The mean nearest-neighbour distance and maximum atomic spin moment in the following table are calculated values. They were obtained with PBE in the unnamed plane-wave code for 6 crystals that contain silicon. The mean atomic mass follows from the formula of each crystal, so it is not a calculated result.

```
crystal              mean nearest-neighbour distance (Å)  mean atomic mass (u)  max. spin moment of an atom (μB)
Lu2Co3Si5 (Ibam)                                  2.3765                 66.72                              0.23
CrCo2Si (Heusler)                                 2.4397                 49.49                              1.93
V2Si3C5 (P3m1)                                    1.9065                 24.62                              0.10
La2Fe3Ru3Si4 (P2/m)                               2.5090                 71.74                              1.53
Ti3Co3SiGe2 (P-6)                                 2.4222                 54.86                              0.18
TiCo6Si3Sn3 (P3m1)                                2.4662                 64.76                              0.29
```

On the whole, the maximum atomic spin moment rises with the mean nearest-neighbour distance: where the mean nearest-neighbour distance is larger, the maximum atomic spin moment is mostly larger too. La2Fe3Ru3Si4 and CrCo2Si go against this tendency. The mean nearest-neighbour distance is 2.5090 Å for La2Fe3Ru3Si4 and 2.4397 Å for CrCo2Si, so it is larger for La2Fe3Ru3Si4, but the maximum atomic spin moment of La2Fe3Ru3Si4 is smaller: 1.53 μB compared with 1.93 μB.